## Maximum zone-centre phonon frequency without LO shift, Young's modulus and elastic constant C11 for a set of crystals that contain copper

Here are calculated values for 8 crystals that contain copper, covering maximum zone-centre phonon frequency without LO shift, Young's modulus and elastic constant C11, obtained with PBEsol using the unnamed plane-wave code.

```
crystal      structure  max. phonon at Γ, no LO shift (cm⁻¹)  Young's modulus (GPa)  C11 (GPa)
HfCuN2        I4_1/amd                                 641.3                  221.0     453.32
AlCuO2        P6_3/mmc                                 834.9                  216.4     300.40
Cu3Pt       Cu3Au type                                 240.1                  173.9     245.34
ScInCu2O4        P-3m1                                 729.5                  114.4     196.87
LiCu2        CdI2 type                                 403.6                   97.8     184.61
MgZnCuO3          P3m1                                 562.0                   94.7     210.96
HfZnCu2S4        I-42m                                 367.9                   48.5     102.26
LiTaCu2Se4       P-42m                                 393.3                   31.8      73.39
```

There is a general tendency for the Young's modulus to be higher where the elastic constant C11 is higher, with some exceptions. One pair that goes against the trend is MgZnCuO3 and ScInCu2O4. The elastic constant C11 is 210.96 GPa for MgZnCuO3 and 196.87 GPa for ScInCu2O4, while the Young's modulus is 94.7 GPa and 114.4 GPa, so the Young's modulus of MgZnCuO3 is lower despite its higher elastic constant C11. HfCuN2 has the highest Young's modulus in the table at 221.0 GPa, while LiTaCu2Se4 has the lowest at 31.8 GPa.